Here we have 16 films with (110) faces that contain gold, and for each one the work function, mean nearest-neighbour distance and surface energy were calculated with PBEsol, using GPAW.

| crystal | crystal structure | film | work function (eV) | mean nearest-neighbour distance (Å) | surface energy (J/m²) |
|---|---|---|---|---|---|
| AuPt(110) | P4/mmm | 11.9 Å | 5.604 | 2.783 | 1.7 |
| AuPd(110) | P4/mmm | 6.0 Å | 5.453 | 2.798 | 1.6 |
| CuAu(110) | P4/mmm | 16.0 Å | 5.009 | 2.667 | 1.4 |
| VAu4(110) | I4/m | 9.0 Å | 4.986 | 2.761 | 1.4 |
| AlCu2Au(110) | Pmmm | 6.6 Å | 4.868 | 2.571 | 1.1 |
| TiAu4(110) | I4/m | 4.6 Å | 4.814 | 2.719 | 1.4 |
| MnZn2Au(110) | P4/mmm | 5.9 Å | 4.590 | 2.632 | 1.5 |
| Li2Au5(110) | C2/m | 8.0 Å | 4.530 | 2.701 | 1.2 |
| TiCu2Au(110) | P4/mmm | 4.5 Å | 4.487 | 2.545 | 1.5 |
| ZrAu2(110) | I4/mmm | 7.5 Å | 4.469 | 2.877 | 1.3 |
| InAgAu(110) | half-Heusler | 9.0 Å | 4.458 | 2.738 | 0.8 |
| InAu(110) | P4/mmm | 7.8 Å | 4.447 | 2.922 | 0.5 |
| YAuPb(110) | half-Heusler | 11.9 Å | 3.972 | 2.883 | 1.2 |
| Li2GaAu(110) | F-43m | 8.7 Å | 3.928 | 2.608 | 0.9 |
| YAuSn(110) | half-Heusler | 9.4 Å | 3.880 | 2.821 | 1.4 |
| Li3Au(110) | Fm-3m | 6.6 Å | 3.457 | 2.620 | 0.7 |

Of all the crystals here, the surface energy is highest for AuPt(110) (1.7 J/m²) and lowest for InAu(110) (0.5 J/m²). There is a tendency here: where the surface energy is higher, the work function is usually larger too. The tendency does not hold for every pair. YAuSn(110) has the higher surface energy (1.4 J/m² against 1.1 J/m² for AlCu2Au(110)), yet its work function of 3.880 eV is smaller than that of AlCu2Au(110), at 4.868 eV. The mean surface energy is 0.9 J/m² for the 3 crystals that contain lithium and 1.3 J/m² for all the rest.